The table lists the formation energy and Debye temperature of 10 crystals of space group P4/mmm, calculated with MACE-MPA-0 in MACE 0.3.16.

\begin{tabular}{lrr}
\hline
crystal & formation energy (eV/atom) & elastic Debye temperature (K) \\
\hline
Cs2GaAuI6 & -0.9226 & 119 \\
InPbSe2 & -0.4871 & 176 \\
Y3Zn2Au & -0.5400 & 250 \\
Ti2CoMo & -0.2616 & 329 \\
Fe3Co2Pt & -0.0630 & 346 \\
Ta2MnFe & -0.2406 & 370 \\
In2CO & -0.0173 & 371 \\
SrAl2SnO6 & -2.4318 & 461 \\
Ba2CaHf3O9 & -3.4859 & 465 \\
Fe8Co7Ni & -0.0435 & 512 \\
\hline
\end{tabular}

The highest formation energy in the table belongs to In2CO (-0.0173 eV/atom), the lowest formation energy to Ba2CaHf3O9 (-3.4859 eV/atom). The formation energy shows no systematic dependence on the Debye temperature for these crystals. For the crystals that contain oxygen, 3 in number, the formation energy averages -1.9783 eV/atom. The others average -0.3655 eV/atom.